**Density and mean nearest-neighbour distance for crystals that contain mercury**

The table lists 14 crystals that contain mercury. For each, it gives the density and mean nearest-neighbour distance. The values were calculated with LDA in VASP.

| crystal | density (g/cm³) | mean nearest-neighbour distance (Å) |
|---|---|---|
| CsHgSbS3 (Cmc2_1) | 5.576 | 2.63 |
| MgCd2HgTe4 (Pm) | 6.025 | 2.77 |
| In2HgTe4 (I-4) | 6.692 | 2.79 |
| CdHg2S3 (C222) | 6.868 | 2.51 |
| ZnHgF4 (Cmmm) | 7.014 | 2.03 |
| MgHg3Te4 (P-43m) | 7.076 | 2.78 |
| AgAuHgSiTe4 (I-4) | 7.298 | 2.62 |
| CdHg2Te3 (C222) | 7.416 | 2.79 |
| Hg2AsCl (R3m) | 7.441 | 2.59 |
| Hg4SeS3 (P-43m) | 7.912 | 2.54 |
| Hg2SeS (P3m1) | 8.031 | 2.57 |
| MgHgPd2O4 (C2/m) | 8.323 | 1.94 |
| Au2HgSn (P-6m2) | 13.643 | 2.79 |
| Ta2HgMo (Heusler) | 15.905 | 2.82 |

The density was highest for Ta2HgMo (15.905 g/cm³) and lowest for CsHgSbS3 (5.576 g/cm³). Knowing the density did not help to predict the mean nearest-neighbour distance here. The two were not clearly related. A similar density did not mean a similar mean nearest-neighbour distance. ZnHgF4 and MgHg3Te4 had density values of 7.014 g/cm³ and 7.076 g/cm³, but mean nearest-neighbour distance values of 2.03 Å and 2.78 Å. Volumes from LDA are usually slightly below measured ones, which makes densities slightly high.